### Crystals that contain gold: minimum optical phonon frequency, basal-plane Drude plasma energy and maximum zone-centre phonon frequency without LO shift

For each of 12 crystals that contain gold, the table shows the minimum optical phonon frequency, basal-plane Drude plasma energy and maximum zone-centre phonon frequency without LO shift. These figures were computed with PBEsol, using the unnamed code.

```json
[
  {"crystal": "InAgAu2 (I-4m2)", "min. optical phonon at Γ (cm⁻¹)": 70.41, "basal-plane Drude plasma energy (eV)": 7.85, "max. phonon at Γ, no LO shift (cm⁻¹)": 145.8},
  {"crystal": "GaAuPdSn (P3m1)", "min. optical phonon at Γ (cm⁻¹)": 75.54, "basal-plane Drude plasma energy (eV)": 7.58, "max. phonon at Γ, no LO shift (cm⁻¹)": 179.2},
  {"crystal": "CdAu (NiAs type)", "min. optical phonon at Γ (cm⁻¹)": 83.61, "basal-plane Drude plasma energy (eV)": 7.37, "max. phonon at Γ, no LO shift (cm⁻¹)": 172.4},
  {"crystal": "Au3Pd (I4/mmm)", "min. optical phonon at Γ (cm⁻¹)": 95.91, "basal-plane Drude plasma energy (eV)": 7.17, "max. phonon at Γ, no LO shift (cm⁻¹)": 175.9},
  {"crystal": "Al2CuAu (P3m1)", "min. optical phonon at Γ (cm⁻¹)": 72.72, "basal-plane Drude plasma energy (eV)": 6.86, "max. phonon at Γ, no LO shift (cm⁻¹)": 339.8},
  {"crystal": "InAuPd2Sn2 (P-3m1)", "min. optical phonon at Γ (cm⁻¹)": 47.32, "basal-plane Drude plasma energy (eV)": 6.85, "max. phonon at Γ, no LO shift (cm⁻¹)": 165.6},
  {"crystal": "InAgAuPd (P3m1)", "min. optical phonon at Γ (cm⁻¹)": 100.46, "basal-plane Drude plasma energy (eV)": 6.34, "max. phonon at Γ, no LO shift (cm⁻¹)": 192.9},
  {"crystal": "InAu2 (I4/mcm)", "min. optical phonon at Γ (cm⁻¹)": 33.19, "basal-plane Drude plasma energy (eV)": 6.00, "max. phonon at Γ, no LO shift (cm⁻¹)": 174.0},
  {"crystal": "BaAuSi2Ge (I4mm)", "min. optical phonon at Γ (cm⁻¹)": 89.86, "basal-plane Drude plasma energy (eV)": 5.81, "max. phonon at Γ, no LO shift (cm⁻¹)": 293.2},
  {"crystal": "InAuPd2 (P3m1)", "min. optical phonon at Γ (cm⁻¹)": 49.41, "basal-plane Drude plasma energy (eV)": 5.56, "max. phonon at Γ, no LO shift (cm⁻¹)": 211.5},
  {"crystal": "NbAu2 (I4/mmm)", "min. optical phonon at Γ (cm⁻¹)": 134.18, "basal-plane Drude plasma energy (eV)": 3.98, "max. phonon at Γ, no LO shift (cm⁻¹)": 195.9},
  {"crystal": "LiAu (NiAs type)", "min. optical phonon at Γ (cm⁻¹)": 81.02, "basal-plane Drude plasma energy (eV)": 3.70, "max. phonon at Γ, no LO shift (cm⁻¹)": 346.0}
]
```

The basal-plane Drude plasma energy mostly runs against the maximum zone-centre phonon frequency without LO shift. A higher maximum zone-centre phonon frequency without LO shift usually comes with a lower basal-plane Drude plasma energy. Not every crystal fits. GaAuPdSn has the higher maximum zone-centre phonon frequency without LO shift (179.2 cm⁻¹, against 165.6 cm⁻¹ for InAuPd2Sn2) but the higher basal-plane Drude plasma energy (7.58 eV, against 6.85 eV). With 192.9 cm⁻¹ and 195.9 cm⁻¹, InAgAuPd and NbAu2 have almost equal maximum zone-centre phonon frequencies without LO shift. Their basal-plane Drude plasma energies, 6.34 eV and 3.98 eV, are clearly apart.